## Formation energy, elastic constant C11 and bulk modulus of crystals of space group R3m

The table lists the formation energy, elastic constant C11 and bulk modulus of 11 crystals of space group R3m. All values were calculated with PET-MAD-S 1.6 in UPET.

| crystal | formation energy (eV/atom) | C11 (GPa) | bulk modulus (GPa) |
|---|---|---|---|
| ScAl2InN4 | −1.17 | 449.2 | 229.34 |
| Zr4HfCN4 | −1.82 | 391.3 | 207.98 |
| TiWGeC | −0.43 | 271.7 | 146.08 |
| Si12Ge3Sn | 0.05 | 150.1 | 79.62 |
| Al4As3P | −0.64 | 133.8 | 70.51 |
| CdZnS2 | −0.89 | 96.4 | 64.83 |
| AlGa4Sb5 | −0.24 | 92.0 | 49.25 |
| In4Sb2AsP | −0.26 | 82.8 | 50.01 |
| AlIn4Sb5 | −0.23 | 79.0 | 44.84 |
| Cd2AsCl | −0.53 | 70.3 | 34.12 |
| Mg2ZnHgTe4 | −0.73 | 61.6 | 38.49 |

The bulk modulus ranges from 34.12 GPa for Cd2AsCl to 229.34 GPa for ScAl2InN4. The bulk modulus and the elastic constant C11 tend to rise together. A higher bulk modulus is mostly found with a higher elastic constant C11. One exception is In4Sb2AsP compared with AlGa4Sb5: In4Sb2AsP has the higher bulk modulus of the two (50.01 GPa against 49.25 GPa), yet its elastic constant C11 is lower (82.8 GPa against 92.0 GPa). A mean bulk modulus of 48.03 GPa is obtained for the 3 crystals that contain antimony. The remaining crystals give 108.87 GPa.